# Elastic constant C44, mean nearest-neighbour distance and elastic constant C33 computed for crystals that contain indium

Listed below are 7 crystals that contain indium with their elastic constant C44, mean nearest-neighbour distance and elastic constant C33, as calculated with PET-OMAD-S in UPET 0.3.1.

```
crystal      structure  C44 (GPa)  mean nearest-neighbour distance (Å)  C33 (GPa)
AlInAs2N4         P3m1       38.2                                 2.00        182
GaIn2SbP2         P3m1       21.5                                 2.54        114
In3SbAs2          P3m1       18.8                                 2.67         88
Al2GaIn3Sb6       P3m1       20.4                                 2.72         86
GaInAs2N4         P3m1       34.2                                 2.01        182
Ga3In2As4P         R3m       26.9                                 2.46        122
InBSbP             R3m       33.9                                 2.18        171
```

The crystals with the higher elastic constant C33 generally had the smaller mean nearest-neighbour distance. The largest mean nearest-neighbour distance was calculated for Al2GaIn3Sb6, at 2.72 Å, and the smallest mean nearest-neighbour distance for AlInAs2N4, at 2.00 Å. The calculations did not settle whether each of these crystals can be made. Some of them exist only on paper.